This table covers 9 crystals of two elements. Their density and mean nearest-neighbour distance were obtained from calculations with RPBE in SIESTA 5.4.2. The column for mean atomic mass reflects only the formula of each crystal, not any calculated property.

```
crystal	structure	mean atomic mass (u)	density (g/cm³)	mean nearest-neighbour distance (Å)
CsC8	Fddd	25.44	2.83	1.6694
HfH2	I4/mmm	60.17	11.16	2.0658
Hf3N2	R-3m	112.70	13.07	2.2939
Si4Ge	R-3m	36.99	2.83	2.3998
PtSi	Pnma	111.58	11.88	2.4520
Nb2Se5	I4/mmm	82.95	3.29	2.4919
TiAl3	I4/mmm	32.20	3.32	2.7294
Al11Cd	Amm2	34.10	3.28	2.8300
LiMg	P4/mmm	15.62	1.25	3.0012
```

Of all entries, the highest density belongs to Hf3N2 (13.07 g/cm³) and the lowest density to LiMg (1.25 g/cm³). On the whole, the density increases with the mean atomic mass, though the trend admits exceptions.

Si4Ge has a higher mean atomic mass than TiAl3 (36.99 u against 32.20 u), yet its density is lower, at 2.83 g/cm³ against 3.32 g/cm³. Although its atoms are heavier, Si4Ge is the less dense of the two because they take up more room, with a volume per atom of 21.74 Å³ against 16.11 Å³ for TiAl3.